Calculations with SevenNet-l3i5 in SevenNet gave the formation energy and elastic constant C44 shown here for 10 crystals that contain arsenic.

| crystal | structure | formation energy (eV/atom) | C44 (GPa) |
|---|---|---|---|
| ZnCuAs | half-Heusler | 0.003 | 17.95 |
| GaAlAs2 | P4/mmm | −0.151 | 19.21 |
| InAs | zinc blende | −0.231 | 25.64 |
| Al8Sb3AsP4 | R3m | −0.380 | 27.23 |
| MgBeSi2As4 | I-4 | −0.233 | 32.73 |
| In3AsP2 | I-4m2 | −0.230 | 34.43 |
| LiZnAs | half-Heusler | −0.531 | 35.49 |
| AlGa4As4N | I-4m2 | −0.237 | 37.20 |
| GaAlAs2 | P-4m2 | −0.428 | 37.99 |
| Mn3Ni3AsP2 | P-6 | −0.496 | 64.84 |

A higher elastic constant C44 mostly goes with a lower formation energy in this set. Against the trend, In3AsP2, although its elastic constant C44 (34.43 GPa) is higher than that of Al8Sb3AsP4 (27.23 GPa), has a formation energy of −0.230 eV/atom, which is higher than the −0.380 eV/atom of Al8Sb3AsP4. Across the table, the formation energy ranges from −0.531 eV/atom for LiZnAs to 0.003 eV/atom for ZnCuAs.